The following values of the maximum atomic spin moment and maximum gap near the Fermi level refer to 19 point defects in crystals that contain oxygen and were obtained from HSE03 calculations performed with the unnamed code. The structural parameters on which these values rest were obtained in an earlier relaxation with r2SCAN.

```
crystal     crystal structure                             defect  max. spin moment of an atom (μB)  max. gap near the Fermi level (eV)
LiCr3O8                  Pnnm         Be-doped, cell of 48 atoms                             2.380                                 1.4
SrTiO3       cubic perovskite   O interstitial, cell of 41 atoms                             1.246                                 2.5
HfO2                   Pca2_1       Hf vacancy, cell of 23 atoms                             0.861                                 3.3
Zr3Hf3N4O6                 Cm                            16.7% V                             0.843                                 2.4
GeSnO4                   Cmmm          V-doped, cell of 24 atoms                             0.807                                 3.0
Mg3AlGaO6                 R3m       Ga vacancy, cell of 43 atoms                             0.672                                 3.0
ScAlIn2O6               P-6m2          N-doped, cell of 30 atoms                             0.648                                 3.1
La2Ti2O7                Fd-3m         Nb-doped, cell of 44 atoms                             0.623                                 3.5
Ba2LaNbO6                C2/m       La vacancy, cell of 39 atoms                             0.617                                 2.3
Sc2AlGaO6                  R3       Al vacancy, cell of 39 atoms                             0.582                                 4.0
Ba2ZrSnO6               Fm-3m         Nb-doped, cell of 40 atoms                             0.373                                 4.1
LuAsO4               I4_1/amd       As vacancy, cell of 47 atoms                             0.315                                 2.2
GaBO3                    R-3c         Zn-doped, cell of 40 atoms                             0.207                                 4.8
Zr2HfTiO8                C222         Sb-doped, cell of 36 atoms                             0.189                                 3.5
Ba2LaTaO6                 R-3  Ta interstitial, cell of 31 atoms                             0.178                                 2.5
BiSb3Br4O4                  –  Sn-doped, sheet, cell of 24 atoms                             0.173                                 0.9
Mg2ZnCdO4              P4/mmm   F interstitial, cell of 33 atoms                             0.159                                 2.0
Na2LiRh3O6               C2/m       Na vacancy, cell of 35 atoms                             0.146                                 2.6
CsBe2BO3F2                R32         Cl-doped, cell of 36 atoms                             0.140                                 6.5
```

Within this table, the maximum gap near the Fermi level and the maximum atomic spin moment show no clear relation to each other.